# Calculated surface energy, work function and mean nearest-neighbour distance of films with (010) faces

The table brings together 9 films with (010) faces and their surface energy, work function and mean nearest-neighbour distance, every figure the result of a calculation with PBEsol, run in Quantum ESPRESSO 7.5.

```
crystal	crystal structure	film	surface energy (J/m²)	work function (eV)	mean nearest-neighbour distance (Å)
Zr4HfN5(010)	Immm	9.1 Å	1.7	2.2	2.194
Zr3Hf2C2N3(010)	Immm	9.1 Å	1.7	2.7	2.197
TiSi(010)	Cmmm	4.1 Å	1.3	3.7	2.595
ZrTiSiGe(010)	P2_1/m	3.7 Å	1.9	4.0	2.551
Ti2NbW3C6(010)	C2/m	4.6 Å	3.3	4.3	2.089
Pd3P(010)	Pnma	11.1 Å	1.5	4.5	2.307
Ta2WMo2(010)	Fmmm	4.6 Å	3.0	4.7	2.607
TaW(010)	Cmme	4.6 Å	3.1	4.7	2.651
Pd2RhIr(010)	C2/m	8.1 Å	2.5	4.9	2.602
```

A larger mean nearest-neighbour distance tends to go with a larger work function in this table. One pair that breaks the pattern is Zr3Hf2C2N3(010) and Ti2NbW3C6(010). Although Zr3Hf2C2N3(010) has a larger mean nearest-neighbour distance (2.197 Å, compared with 2.089 Å for Ti2NbW3C6(010)), its work function is smaller (2.7 eV, compared with 4.3 eV). Although TiSi(010) and Pd2RhIr(010) barely differ in mean nearest-neighbour distance (2.595 Å and 2.602 Å), their work function is clearly different (3.7 eV and 4.9 eV). The mean nearest-neighbour distance spans the range from 2.089 Å for Ti2NbW3C6(010) to 2.651 Å for TaW(010).